Calculations with PBEsol+DMFT, run in w2dynamics, gave the maximum instantaneous d-shell moment and maximum lasting d-shell moment of 9 crystals of space group I4_1/amd, which are listed in the table. The geometries came from an earlier relaxation with r2SCAN. The calculations assume a paramagnet at 600 K.

| crystal | max. instantaneous moment of a d shell (μB) | max. lasting moment of a d shell (μB) |
|---|---|---|
| TiSiS4 | 1.48 | 0.000 |
| MnB | 2.27 | 1.318 |
| TiS2 | 1.46 | 0.000 |
| CrB | 1.87 | 0.167 |
| HfNiN2 | 1.83 | 1.735 |
| LuVO4 | 1.48 | 0.033 |
| Cu4O3 | 0.94 | 0.840 |
| TiB2 | 1.56 | 0.035 |
| Mn3GaCo4 | 3.48 | 3.254 |

A larger maximum instantaneous d-shell moment tended to go with a larger maximum lasting d-shell moment in this set. TiSiS4 did not follow this tendency. Its maximum instantaneous d-shell moment was larger than that of Cu4O3 (1.48 μB against 0.94 μB), yet its maximum lasting d-shell moment was smaller, at 0.000 μB against 0.840 μB. We compared the 3 crystals that contain titanium with the rest: their mean maximum lasting d-shell moment was 0.012 μB, compared with 1.224 μB for the others.